The 8 crystals of three elements in the table are listed with their band gaps. These were obtained from calculations with HSEsol in VASP 6.6.1. The crystal structures had been relaxed with LDA beforehand. The mean atomic mass requires no calculation beyond the formula.

| crystal | band gap (eV) | mean atomic mass (u) |
|---|---|---|
| Mg2CdO3 (P-3m1) | 3.76 | 34.84 |
| CuScO2 (P6_3/mmc) | 3.71 | 35.12 |
| LiICl2 (R-3m) | 2.61 | 51.19 |
| SiPbO3 (cubic perovskite) | 3.09 | 56.66 |
| PbTiO3 (P4mm) | 2.68 | 60.61 |
| CsPbF3 (cubic perovskite) | 3.29 | 79.42 |
| ZnHgSe2 (P-4m2) | 0.91 | 105.98 |
| CsHg4As3 (P4/mmm) | 0.00 | 145.00 |

The band gap ranges from 0.00 eV for CsHg4As3 to 3.76 eV for Mg2CdO3. The band gap tends to fall as the mean atomic mass rises.

Compare CsPbF3 with LiICl2: the mean atomic mass is 79.42 u and 51.19 u, so CsPbF3 has the higher mean atomic mass. The band gap of CsPbF3 (3.29 eV) is nevertheless larger than that of LiICl2 (2.61 eV). Of the crystals in the table, 4 contain oxygen. Their mean band gap is 3.31 eV, against 1.70 eV for the remaining ones.